Below are the density and mean nearest-neighbour distance of 17 elemental crystals. All values come from PBE+D3 calculations run in Quantum ESPRESSO.

| crystal | structure | density (g/cm³) | mean nearest-neighbour distance (Å) |
|---|---|---|---|
| Se | P3_221 | 5.1 | 2.43 |
| Se | P3_121 | 5.2 | 2.43 |
| Cu | hcp | 9.3 | 2.51 |
| Se | Pbam | 5.7 | 2.55 |
| Se | C2/m | 5.8 | 2.68 |
| Ag | bcc | 10.5 | 2.81 |
| Al | fcc | 2.8 | 2.83 |
| Ag | hcp | 10.7 | 2.87 |
| Te | P3_221 | 6.4 | 2.91 |
| Te | P3_121 | 6.4 | 2.92 |
| Sb | R-3m | 6.6 | 2.94 |
| Te | C2/m | 6.6 | 3.14 |
| Te | Cmmm | 6.7 | 3.16 |
| Te | Pm-3m | 6.7 | 3.17 |
| La | fcc | 6.6 | 3.66 |
| Ca | fcc | 1.6 | 3.88 |
| Sr | hcp | 2.7 | 4.23 |

The mean nearest-neighbour distance is almost equal for Al and Ag (hcp), at 2.83 Å and 2.87 Å. Their density differs clearly, with 2.8 g/cm³ against 10.7 g/cm³. No consistent trend links the mean nearest-neighbour distance to the density across these crystals.